Calculated maximum gap near the Fermi level and defect formation energy for point defects in crystals that contain indium

The table lists the maximum gap near the Fermi level and defect formation energy of 7 point defects in crystals that contain indium, all calculated with PBEsol in VASP.

```
crystal      crystal structure                                                     defect  max. gap near the Fermi level (eV)  defect formation energy (eV)
Al2In3AsP4                  Cm                  P vacancy (site 2 of 4), cell of 29 atoms                               0.300                          2.73
YSc2InN4                  R-3m                        In-on-Sc antisite, cell of 32 atoms                               0.799                          4.46
InGaZnO4                  Imma  O vacancy (next to 1 Ga, 2 In and 1 Zn), cell of 27 atoms                               0.722                          4.14
YSc2In2N5                 R-3m                 N vacancy (next to 6 Sc), cell of 29 atoms                               0.835                          4.02
AlGaIn2O6                P-6m2                 O vacancy (next to 3 Al), cell of 29 atoms                               0.808                          6.20
Al2Ga2InAs5                R3m       As vacancy (next to 1 Al and 3 In), cell of 29 atoms                               0.341                          1.94
ScAl2In3N6                P3m1                 In vacancy (site 3 of 3), cell of 35 atoms                               0.226                          6.62
```

In this table, the maximum gap near the Fermi level and the defect formation energy show no clear relation to each other. The highest defect formation energy belongs to the In vacancy in ScAl2In3N6 (6.62 eV) and the lowest to the As vacancy in Al2Ga2InAs5 (1.94 eV).

Each defect is neutral, and its energy assumes that atoms are exchanged with the pure elements.